We consider 9 crystals with the zinc-blende structure. Their band gap and mean nearest-neighbour distance were computed in VASP at the optB88-vdW level and are listed below. The column for mean atomic mass is taken from the formula alone, not from the calculations.

| crystal | band gap (eV) | mean nearest-neighbour distance (Å) | mean atomic mass (u) |
|---|---|---|---|
| SiC | 1.55 | 1.8970 | 20.0 |
| GeC | 1.75 | 2.0092 | 42.3 |
| MoN | 0.00 | 2.0132 | 55.0 |
| HfN | 0.00 | 2.1228 | 96.2 |
| ZnS | 1.97 | 2.3523 | 48.7 |
| InP | 0.32 | 2.5779 | 72.9 |
| CuI | 1.11 | 2.6265 | 95.2 |
| InAs | 0.00 | 2.6762 | 94.9 |
| InSb | 0.00 | 2.8649 | 118.3 |

Crystals with a higher mean atomic mass tend to have a larger mean nearest-neighbour distance as well. The rule is not strict. HfN is an exception. Its mean atomic mass is higher than that of InP (96.2 u against 72.9 u). Yet its mean nearest-neighbour distance, 2.1228 Å, is smaller than that of InP, 2.5779 Å.